Calculated minimum direct gap, electron affinity and ionisation energy, films that contain selenium

We calculate minimum direct gap, electron affinity and ionisation energy for 11 films that contain selenium with HSE06@PBE, running GPAW, and list the results below. Before these calculations, another method, r2SCAN, relaxes the crystal structures.

```
crystal,crystal structure,film,minimum direct gap (eV),electron affinity (eV),ionisation energy (eV)
Sr2SeS(110),P4/mmm,6.2 Å,3.7,1.555,5.24
Ca2TeSe(11-20),R3m,4.7 Å,3.4,2.555,5.87
ZnSe(10-10),wurtzite,3.5 Å,3.3,3.139,6.44
Cd2TeSe(11-20),P3m1,4.4 Å,2.9,3.315,6.23
BeSe(110),zinc blende,9.2 Å,3.9,3.388,6.50
MgPbSe2(11-20),R-3m,6.1 Å,0.8,3.951,4.76
Pb6Te5Se(10-10),P-3m1,7.8 Å,1.1,4.000,5.08
Ge2SnTe2Se(11-20),P3m1,6.3 Å,1.3,4.008,5.16
GeSnSeS(11-20),R3m,6.0 Å,1.7,4.013,5.32
Cd3SeS2(010),Imm2,12.6 Å,2.1,4.310,6.38
PtSnSe(001),P2_13,6.4 Å,1.3,4.580,5.65
```

The table shows the minimum direct gap mostly following the ionisation energy: higher ionisation energy, larger minimum direct gap. Not every pair follows the pattern. For Cd3SeS2(010) and Sr2SeS(110), the ionisation energies are 6.38 eV and 5.24 eV, so Cd3SeS2(010) has the higher ionisation energy, yet the minimum direct gaps are 2.1 eV and 3.7 eV, and the minimum direct gap of Cd3SeS2(010) is the smaller one.